Computed densities of states near the Fermi level across crystals of two elements

Listed are 10 crystals of two elements together with their densities of states near the Fermi level. The numbers come from calculations with PBE, run in Elk. The geometries used here come from an earlier relaxation with PBEsol, not with the method that produced the tabulated values. Keep in mind that the mean atomic mass is simply worked out from the formula and is not an output of the calculations.

| crystal | structure | mean atomic mass (u) | DOS within 0.2 eV of the Fermi level (states/eV per atom) |
|---|---|---|---|
| Ir3Ru7 | P-6m2 | 128 | 0.846 |
| NbTe2 | CdI2 type | 116 | 0.656 |
| SrHg | CsCl type | 144 | 0.616 |
| NiO | zinc blende | 37 | 0.914 |
| TaP | WC type | 106 | 0.143 |
| ScAs | rock salt | 60 | 0.135 |
| TaN | rock salt | 97 | 0.404 |
| TaV2 | cubic Laves | 94 | 1.302 |
| Ge7C | P-43m | 65 | 0.095 |
| NbMo | P2_1/m | 94 | 0.623 |

The density of states near the Fermi level spans a range from 0.095 states/eV per atom for Ge7C up to 1.302 states/eV per atom for TaV2, which mark the lowest and highest values in the set. Knowing the density of states near the Fermi level of a crystal here tells you little about its mean atomic mass, because the two do not track each other in any clear way. SrHg and NbMo are almost equal in density of states near the Fermi level, at 0.616 states/eV per atom and 0.623 states/eV per atom. In mean atomic mass they are clearly apart, at 144 u and 94 u.